For 14 crystals of space group P312, maximum zone-centre phonon frequency without LO shift, minimum optical phonon frequency and mean nearest-neighbour distance were calculated with PET-OMat-S in UPET and are tabulated below.

| crystal | max. phonon at Γ, no LO shift (cm⁻¹) | min. optical phonon at Γ (cm⁻¹) | mean nearest-neighbour distance (Å) |
|---|---|---|---|
| LaTaVO6 | 717.39 | −184.21 | 2.03 |
| LaZrTaO6 | 711.03 | 72.41 | 2.07 |
| VMoN2 | 611.55 | 162.95 | 2.11 |
| TiMoN2 | 571.54 | 131.00 | 2.15 |
| ZrMoN2 | 518.36 | 77.30 | 2.23 |
| Li2FeP2Te6 | 399.15 | 36.51 | 2.57 |
| TaMnAl10 | 392.55 | 123.17 | 2.72 |
| TaCrAl10 | 381.59 | 121.47 | 2.74 |
| TaAl10Re | 381.67 | 110.90 | 2.75 |
| Al10WMo | 392.16 | 132.48 | 2.76 |
| NbAl10Mo | 372.81 | 152.01 | 2.77 |
| TiTaAl10 | 347.29 | 124.17 | 2.80 |
| TiNbAl10 | 344.55 | 137.67 | 2.80 |
| TaNbAl10 | 347.19 | 127.22 | 2.81 |

Mean nearest-neighbour distance and maximum zone-centre phonon frequency without LO shift tend to move in opposite directions across the table. An exception is Al10WMo: its mean nearest-neighbour distance is larger than that of TaCrAl10 (2.76 Å against 2.74 Å), yet its maximum zone-centre phonon frequency without LO shift is higher (392.16 cm⁻¹ against 381.59 cm⁻¹). Phonon frequencies listed as negative are imaginary, so the structure in this form is not dynamically stable.